Table of mean nearest-neighbour distance, electron affinity and minimum direct gap for films with (001) faces

We calculated the mean nearest-neighbour distance, electron affinity and minimum direct gap of 12 films with (001) faces with PBEsol. The calculations were run in VASP, and the results are collected in the table below.

| crystal | crystal structure | film | mean nearest-neighbour distance (Å) | electron affinity (eV) | minimum direct gap (eV) |
|---|---|---|---|---|---|
| TaSeN(001) | P2_1/c | 11.2 Å | 2.1662 | 5.443 | 0.3 |
| CsBr(001) | rock salt | 7.2 Å | 3.5248 | 1.318 | 4.3 |
| MgNb2O5(001) | Cmcm | 9.8 Å | 1.9230 | 4.216 | 0.5 |
| PtSb2(001) | Pa-3 | 6.5 Å | 2.5893 | 4.461 | 0.3 |
| AlGaO3(001) | C2/m | 11.1 Å | 1.7902 | 4.820 | 1.9 |
| ZnO(001) | rock salt | 17.1 Å | 2.1296 | 4.398 | 2.2 |
| ZnSb2O6(001) | P4_2/mnm | 9.3 Å | 1.9485 | 6.511 | 0.9 |
| InS(001) | Pnnm | 7.9 Å | 2.5312 | 4.326 | 1.4 |
| AlN(001) | rock salt | 8.1 Å | 2.0104 | 1.508 | 3.4 |
| ScTaO4(001) | P2_1 | 10.3 Å | 1.9885 | 1.258 | 3.4 |
| ZnP2(001) | P4_12_12 | 9.2 Å | 2.2204 | 3.683 | 1.7 |
| MgWO4(001) | P2/c | 9.9 Å | 1.8527 | 4.017 | 3.3 |

Broadly, the electron affinity moves against the minimum direct gap: a larger minimum direct gap mostly goes with a smaller electron affinity. One exception is AlGaO3(001). Its minimum direct gap is larger than that of MgNb2O5(001) (1.9 eV against 0.5 eV), yet its electron affinity is larger (4.820 eV against 4.216 eV). Another case that does not follow the tendency involves ZnSb2O6(001) and PtSb2(001). With 0.9 eV, the minimum direct gap of ZnSb2O6(001) is larger than the 0.3 eV of PtSb2(001), while the electron affinity of ZnSb2O6(001) is larger, 6.511 eV against 4.461 eV.